Table 1 lists the defect formation energy and maximum shift of a host atom of 14 point defects in crystals that contain bismuth, calculated at the rev-vdW-DF2 level with VASP 6.6.1.

```
crystal      crystal structure                                                       defect  defect formation energy (eV)  max. shift of a host atom (Å)
Bi4Te3S3                   R3m             S-on-Te antisite (site 2 of 3), cell of 30 atoms                        −0.288                            0.1
SnBiSbSe4                  R3m                          Sn-on-Bi antisite, cell of 28 atoms                         0.077                            0.1
GeBi3SbTe7                P3m1            Sb-on-Bi antisite (site 3 of 3), cell of 36 atoms                         0.242                            0.1
Bi2Sb2Te5Se                 Pm  Te-on-Sb antisite (next to 1 Se and 5 Te), cell of 30 atoms                         0.927                            0.1
Bi3Sb3Se4S2               P3m1                   Sb vacancy (site 3 of 3), cell of 35 atoms                         1.065                            0.4
GeBiSbTe4                  R3m                          Te-on-Bi antisite, cell of 28 atoms                         1.085                            0.1
AlBiSb2Te5                P3m1                   Te vacancy (site 3 of 5), cell of 35 atoms                         1.373                            0.4
GeBiSbSe4                  R3m                                 Sb vacancy, cell of 27 atoms                         1.564                            0.2
GeBiSb3Te7                P3m1            Ge-on-Te antisite (site 6 of 7), cell of 36 atoms                         1.569                            0.2
SnBiSbTe4                  R3m                            Te interstitial, cell of 29 atoms                         2.018                            1.6
BiSb3Te3Se3                R3m                   Sb vacancy (site 3 of 3), cell of 29 atoms                         2.236                            0.2
GeBi4Te7                 P-3m1                   Bi vacancy (site 2 of 2), cell of 35 atoms                         2.627                            0.2
BiSI                      Pnma                                 Bi vacancy, cell of 23 atoms                         3.131                            2.2
Bi2SeO5                   Aem2                            Xe interstitial, cell of 33 atoms                         3.432                            0.8
```

There is a clear tendency for the defect formation energy to be higher in crystals whose maximum shift of a host atom is larger. One departure from this trend involves the Sb vacancy in Bi3Sb3Se4S2 and the Sb vacancy in GeBiSbSe4: although the maximum shift of a host atom of the Sb vacancy in Bi3Sb3Se4S2 is larger (0.4 Å versus 0.2 Å), its defect formation energy, 1.065 eV, is lower than that of the Sb vacancy in GeBiSbSe4, 1.564 eV. At 3.432 eV, the defect formation energy of the Xe interstitial in Bi2SeO5 is the highest in the table. That of the S-on-Te antisite in Bi4Te3S3, −0.288 eV, is the lowest. Separating the 10 crystals that contain antimony from the rest gives mean defect formation energies of 1.216 eV and 2.225 eV, respectively. For the neutral defects studied, energies are given relative to the pure elements, with which atoms are exchanged.